### Crystals of space group Amm2: calculated shear modulus, longitudinal speed of sound, minimum direct gap and Debye temperature

For 6 crystals of space group Amm2, the following table gives the shear modulus, longitudinal speed of sound, minimum direct gap and Debye temperature. These values come from calculations with r2SCAN, carried out in VASP 6.6.1.

| crystal | shear modulus (GPa) | longitudinal speed of sound (km/s) | minimum direct gap (eV) | elastic Debye temperature (K) |
|---|---|---|---|---|
| HfPN3 | 71.91 | 6.9 | 1.2 | 481.61 |
| Si7Ge | 68.01 | 8.2 | 0.8 | 600.01 |
| ZrPN3 | 63.20 | 8.3 | 1.0 | 561.95 |
| Si7Sn | 60.00 | 7.4 | 0.5 | 526.78 |
| Ga4SbP3 | 49.13 | 5.5 | 0.4 | 383.18 |
| In4As3P | 30.28 | 4.3 | 0.3 | 260.93 |

HfPN3 stands out with a minimum direct gap of 1.2 eV, the largest in the table, while the minimum direct gap of In4As3P, at 0.3 eV, is the smallest. The table suggests that the minimum direct gap follows the shear modulus in the same direction, so that a higher shear modulus generally goes along with a larger minimum direct gap. A counterexample is provided by Si7Ge, whose shear modulus of 68.01 GPa is higher than the 63.20 GPa of ZrPN3, while its minimum direct gap (0.8 eV) is nevertheless smaller than the 1.0 eV of ZrPN3.